For each of 14 crystals that contain silicon, the table lists the density, mean nearest-neighbour distance and maximum zone-centre phonon frequency without LO shift. These are computed values, obtained with GFN1-xTB as implemented in tblite.

| crystal | structure | density (g/cm³) | mean nearest-neighbour distance (Å) | max. phonon at Γ, no LO shift (cm⁻¹) |
|---|---|---|---|---|
| Si4SnC7 | P-6 | 3.272 | 1.7145 | 1122 |
| NbSi4C5 | P3m1 | 3.733 | 1.9388 | 808 |
| Si7PbC8 | F-43m | 4.374 | 1.9498 | 740 |
| Co3PtSi4 | Pm | 7.533 | 2.3569 | 424 |
| CoSi | P2_13 | 6.283 | 2.3799 | 410 |
| Co3PtSi4 | R3 | 7.999 | 2.4030 | 391 |
| Si5Sn | Amm2 | 3.071 | 2.4263 | 483 |
| Si14GeSn | P-42m | 2.683 | 2.4290 | 462 |
| Si7GeSn2 | R3m | 3.499 | 2.4385 | 503 |
| Si4GeSn3 | Cmm2 | 4.373 | 2.4823 | 461 |
| SiGe11 | P3m1 | 4.742 | 2.4974 | 315 |
| Si5Sn2Pb | Cm | 4.716 | 2.4975 | 437 |
| SiSn | wurtzite | 4.433 | 2.6115 | 361 |
| SiGe | NiAs type | 4.489 | 2.6558 | 204 |

If one sorts the crystals by density, the maximum zone-centre phonon frequency without LO shift mostly moves the other way: a higher density tends to come with a lower maximum zone-centre phonon frequency without LO shift. Compare NbSi4C5 with Si14GeSn. The density of NbSi4C5 is higher (3.733 g/cm³ against 2.683 g/cm³), while its maximum zone-centre phonon frequency without LO shift is higher (808 cm⁻¹ against 462 cm⁻¹), contrary to the tendency. The highest density in the table belongs to Co3PtSi4 (R3), at 7.999 g/cm³. The lowest belongs to Si14GeSn, at 2.683 g/cm³.